# Table of density, mean nearest-neighbour distance and formation energy for crystals that contain platinum

For 8 crystals that contain platinum, the density, mean nearest-neighbour distance and formation energy were calculated with SCAN using VASP 6.6.1, and the results are collected in the following table.

```json
[
  {"crystal": "PtS", "structure": "P4_2/mmc", "density (g/cm³)": 10.39, "mean nearest-neighbour distance (Å)": 2.2995, "formation energy (eV/atom)": -0.59},
  {"crystal": "Pt6SiGe2", "structure": "P-6", "density (g/cm³)": 16.75, "mean nearest-neighbour distance (Å)": 2.4291, "formation energy (eV/atom)": -0.52},
  {"crystal": "Pd2Pt2SiGe", "structure": "Pmmm", "density (g/cm³)": 12.51, "mean nearest-neighbour distance (Å)": 2.4524, "formation energy (eV/atom)": -0.67},
  {"crystal": "TiAlCoPt", "structure": "P4mm", "density (g/cm³)": 10.16, "mean nearest-neighbour distance (Å)": 2.5722, "formation energy (eV/atom)": -0.84},
  {"crystal": "Ti2Al2Cu2PtRh", "structure": "P-4m2", "density (g/cm³)": 8.67, "mean nearest-neighbour distance (Å)": 2.6076, "formation energy (eV/atom)": -0.86},
  {"crystal": "PtIr", "structure": "R-3m", "density (g/cm³)": 22.68, "mean nearest-neighbour distance (Å)": 2.7022, "formation energy (eV/atom)": 0.10},
  {"crystal": "In2Pt", "structure": "antifluorite", "density (g/cm³)": 11.06, "mean nearest-neighbour distance (Å)": 2.7465, "formation energy (eV/atom)": -0.66},
  {"crystal": "K2PtI3Br", "structure": "Amm2", "density (g/cm³)": 4.42, "mean nearest-neighbour distance (Å)": 2.7861, "formation energy (eV/atom)": -1.22}
]
```

The highest density in the table belongs to PtIr (22.68 g/cm³), while K2PtI3Br has the lowest (4.42 g/cm³). In general, the formation energy is higher where the density is higher, with some exceptions. Not every pair follows this rule. With 12.51 g/cm³ against 10.39 g/cm³, Pd2Pt2SiGe has a higher density than PtS, but its formation energy is lower: -0.67 eV/atom compared with -0.59 eV/atom.